### Calculated mean nearest-neighbour distance and in-plane Young's modulus of single layers

For each of 13 single layers, the table records the mean nearest-neighbour distance and in-plane Young's modulus as calculated with SevenNet-0 in SevenNet.

```
crystal     mean nearest-neighbour distance (Å)  in-plane Young's modulus (N/m)
InBr                                       3.10                            11.6
BiCl3                                      2.75                             6.6
BiIO                                       2.72                            65.5
YCl3                                       2.67                            12.2
ZnSe                                       2.55                            54.1
MoSe2                                      2.55                            62.5
PtSnTeSe2S                                 2.54                            28.3
NbS2                                       2.49                            72.8
MgCl2                                      2.47                            22.7
Hf2IBrN2                                   2.42                           102.7
CrClO                                      2.14                            87.7
GeC                                        1.90                            91.5
AlB3N4                                     1.50                           130.6
```

No crystal in the table exceeds the in-plane Young's modulus of AlB3N4, which is 130.6 N/m, and none falls below that of BiCl3, which is 6.6 N/m. There is a general tendency for the in-plane Young's modulus to be lower in crystals with a larger mean nearest-neighbour distance. One exception is BiIO: its mean nearest-neighbour distance of 2.72 Å is larger than the 2.47 Å of MgCl2, but its in-plane Young's modulus, 65.5 N/m, is higher than that of MgCl2, 22.7 N/m. Although the mean nearest-neighbour distance of BiCl3 (2.75 Å) is close to that of BiIO (2.72 Å), the in-plane Young's modulus is 6.6 N/m for the one and 65.5 N/m for the other.